All values in the table were calculated with r2SCAN in the unnamed code and give the minimum direct gap and surface energy of 9 films that contain nitrogen.

```
crystal,crystal structure,film,minimum direct gap (eV),surface energy (J/m²)
CsCN(010),Amm2,14.4 Å,5.2,0.157
KCSN(010),Pbcm,16.4 Å,4.7,0.212
AlN(110),zinc blende,6.2 Å,3.2,2.494
Mg2ZnSi3N6(010),Cm,4.6 Å,1.6,1.539
Al2PN(11-20),P3m1,8.7 Å,1.5,0.373
Si2CN4(010),P2_1/m,4.1 Å,1.3,2.208
ScGaN2(10-10),R-3m,5.4 Å,1.2,1.619
Mg2SbN3(110),Cmc2_1,5.1 Å,1.1,1.781
NbN(110),I4_1md,17.5 Å,0.4,2.948
```

- A higher surface energy mostly goes with a smaller minimum direct gap.
- Compared with ScGaN2(10-10), AlN(110) has the higher surface energy (2.494 J/m² against 1.619 J/m²), yet its minimum direct gap is larger, at 3.2 eV against 1.2 eV.
- For the 3 crystals that contain carbon, the mean surface energy is 0.859 J/m², compared with 1.792 J/m² for the rest.